### Computed basal-plane Drude plasma energy, volume per atom and product of resistivity and mean free path for a set of crystals of space group P3m1

For 16 crystals of space group P3m1 we collect here the basal-plane Drude plasma energy, volume per atom and product of resistivity and mean free path, obtained from calculations with PBEsol in the unnamed plane-wave code.

```
crystal   basal-plane Drude plasma energy (eV)  volume per atom (Å³)  resistivity × mean free path (×10⁻¹⁶ Ω m²)
Al3CoCu                                  5.114                13.819                                      15.327
InCuAuPd                                 6.529                18.492                                      11.260
CuAgSn3                                  7.662                22.231                                       9.070
TiWSi                                    2.137                15.612                                      29.179
TaNb2CN2                                 4.473                10.836                                      14.194
NbAlCN                                   3.351                12.412                                      12.927
TiAgIrRu                                 4.866                14.886                                       7.920
WSi2C3                                   3.235                11.115                                      23.105
HfTaC                                    4.561                14.603                                       8.402
WMoGe                                    4.300                15.404                                      12.661
HfWCN                                    4.383                11.008                                      15.436
TiTa2VC2                                 3.083                12.659                                      14.243
Cu2AgIr                                  7.335                13.522                                       7.720
AgSb                                     7.944                21.792                                      10.999
AlRh                                     6.793                14.229                                       7.756
Ta2VMoC2                                 3.967                12.547                                      13.549
```

There is a general tendency for the product of resistivity and mean free path to be smaller where the basal-plane Drude plasma energy is higher. A counterexample is provided by Al3CoCu and WMoGe. With a basal-plane Drude plasma energy of 5.114 eV, Al3CoCu lies above WMoGe at 4.300 eV, but its product of resistivity and mean free path, at 15.327 ×10⁻¹⁶ Ω m², is larger than the 12.661 ×10⁻¹⁶ Ω m² found for WMoGe.

The 4 crystals that contain tungsten have a mean product of resistivity and mean free path of 20.095 ×10⁻¹⁶ Ω m², the others one of 11.114 ×10⁻¹⁶ Ω m². The product of resistivity and mean free path spans a range from 7.720 ×10⁻¹⁶ Ω m² for Cu2AgIr to 29.179 ×10⁻¹⁶ Ω m² for TiWSi. It should be kept in mind that some of these crystals exist only on paper. The calculations do not show whether each of them can actually be made.